Calculated densities of states near the Fermi level of crystals of four elements

Using PBEsol in GPAW, we calculated the densities of states near the Fermi level of 15 crystals of four elements, and the results are collected in the table below. Each structure had first been relaxed with PBE+D3(BJ), a separate method from that used for the calculations themselves. The figure for mean atomic mass is no product of the calculations: the formula fixes it.

```
crystal,structure,DOS within 0.2 eV of the Fermi level (states/eV per atom),mean atomic mass (u)
Nb2TeSe2S,P3m1,0.96,84
PtReSe2S2,P3m1,0.75,101
TaSbAs2I2,P-6m2,0.72,118
VReSe2S2,P3m1,0.70,77
AlAsPN,P-6m2,0.64,37
Zr2VSe4S2,C2/m,0.55,68
TaWTeS3,P3m1,0.53,98
TaMoTeS3,P3m1,0.53,83
ReMoSe2S2,P-6m2,0.52,84
NbWSe2S2,Cm,0.49,83
LiVBrN,P-6m2,0.46,38
TaSbP2I2,P-6m2,0.44,103
NbWMoS6,P1,0.35,63
WPbSe2N2,P4mm,0.34,96
MoSnTe2Se2,P-6m2,0.33,105
```

Nb2TeSe2S has the highest density of states near the Fermi level in the table, 0.96 states/eV per atom, and MoSnTe2Se2 the lowest density of states near the Fermi level, 0.33 states/eV per atom. As far as this table goes, the mean atomic mass and the density of states near the Fermi level seem to be unrelated.

Although Nb2TeSe2S and NbWSe2S2 barely differ in mean atomic mass (84 u and 83 u), their density of states near the Fermi level is clearly different (0.96 states/eV per atom and 0.49 states/eV per atom). Among the 4 crystals that contain tungsten, the mean density of states near the Fermi level comes to 0.43 states/eV per atom, whereas the other crystals average 0.60 states/eV per atom.